# Density of states near the Fermi level and net spin moment per atom calculated for films that contain rhodium

The table below gives density of states near the Fermi level and net spin moment per atom for 13 films that contain rhodium. All values were obtained from PBEsol calculations carried out in FLEUR. Relaxation of the crystal structures had been carried out earlier, with PBE.

```
crystal	crystal structure	film	DOS within 0.2 eV of the Fermi level (states/eV per atom)	net moment per atom (μB)
PtRh(111)	–	9 Å, Rh at the surface	2.08	0.43
NiPdRh(0001)	–	14 Å, Ni at the surface	2.04	0.55
PdPtRh(0001)	–	14 Å, Pt at the surface	2.03	0.00
NiPtRh(0001)	–	14 Å, Ni at the surface	2.01	0.52
CoRh2(11-20)	–	8 Å, Co at the surface	1.90	1.07
NiRh2(001)	–	12 Å, Ni at the surface	1.67	0.34
FeRh2(001)	–	12 Å, Fe at the surface	1.55	1.13
CoRh(11-20)	WC type	9.3 Å	1.32	1.34
Co2Rh(10-10)	CdI2 type	11.3 Å	1.31	1.39
Zr2Fe3Rh5(110)	–	11 Å, Zr at the surface	1.03	1.17
FeRh(110)	–	11 Å, Fe at the surface	0.87	2.12
In2Fe3Rh5(110)	–	11 Å, In at the surface	0.69	1.31
Mg2Fe3Rh5(110)	–	11 Å, Mg at the surface	0.64	1.35
```

The net spin moment per atom and the density of states near the Fermi level broadly move in opposite directions: a larger net spin moment per atom usually goes with a lower density of states near the Fermi level. An example that departs from the trend is NiPdRh(0001). Its net spin moment per atom of 0.55 μB lies above the 0.34 μB of NiRh2(001), yet its density of states near the Fermi level is higher: 2.04 states/eV per atom against 1.67 states/eV per atom. Of all entries, PtRh(111) shows the highest density of states near the Fermi level and Mg2Fe3Rh5(110) the lowest, at 2.08 states/eV per atom and 0.64 states/eV per atom respectively. Averaged over the 5 crystals that contain iron, the density of states near the Fermi level is 0.96 states/eV per atom. For the remaining crystals, the average is 1.79 states/eV per atom.